In the table, 7 crystals of three elements are listed together with their densities of states near the Fermi level, obtained from LDA calculations performed in VASP. The geometries were taken from an earlier relaxation with r2SCAN+rVV10. No calculation is involved in the mean atomic mass, which is determined by the formula.

```
crystal  structure  DOS within 0.2 eV of the Fermi level (states/eV per atom)  mean atomic mass (u)
Al2BrN       P-6m2                                                       0.09                    37
NbMoS4          Cm                                                       0.49                    53
GeSb2S4       R-3m                                                       0.40                    63
CdSnO2       P-6m2                                                       0.23                    66
Cd2SeS      P4/nmm                                                       0.22                    84
TaMoSe4         Cm                                                       0.58                    99
HgPbSe2      P-6m2                                                       0.15                   141
```

No clear relation between density of states near the Fermi level and mean atomic mass is apparent in this table. The densities of states near the Fermi level range from 0.09 states/eV per atom for Al2BrN to 0.58 states/eV per atom for TaMoSe4.